# Calculated formation energy and band gap for crystals that contain oxygen

Below are 14 crystals that contain oxygen. For each, the formation energy and band gap were calculated with PBE, using VASP 6.6.1.

```
crystal,structure,formation energy (eV/atom),band gap (eV)
BaSr2Ru3O9,Cmmm,-1.78,0.00
Zr2Hf2H7O,Pm,-0.85,0.00
P2Te2O,P4/nmm,0.09,0.00
MnFeP2O6,R3,-1.56,0.78
Ag2SiO3,Cmcm,-1.40,1.02
Zn6AlGa3O12,Pm,-1.70,1.04
Ta6NbSbN8O8,P1,-1.68,2.02
HfSiSn2O8,P-1,-2.18,2.27
AlGaO3,Pnma,-2.24,2.45
NaNO2,Imm2,-0.90,2.45
GeSnBi2O7,Imma,-1.45,2.60
GdScO3,Pnma,-3.52,3.19
LiAlO2,P4_12_12,-2.76,4.60
Si3GeO8,C2,-2.50,4.65
```

The formation energy spans a range from -3.52 eV/atom for GdScO3 to 0.09 eV/atom for P2Te2O. The band gap and the formation energy tend to move in opposite directions. Where the band gap is larger, the formation energy is mostly lower. NaNO2 is an exception. Its band gap is larger than that of BaSr2Ru3O9 (2.45 eV against 0.00 eV). Yet its formation energy, -0.90 eV/atom, is higher than that of BaSr2Ru3O9, -1.78 eV/atom. Band gaps from PBE are, as a rule, smaller than those measured.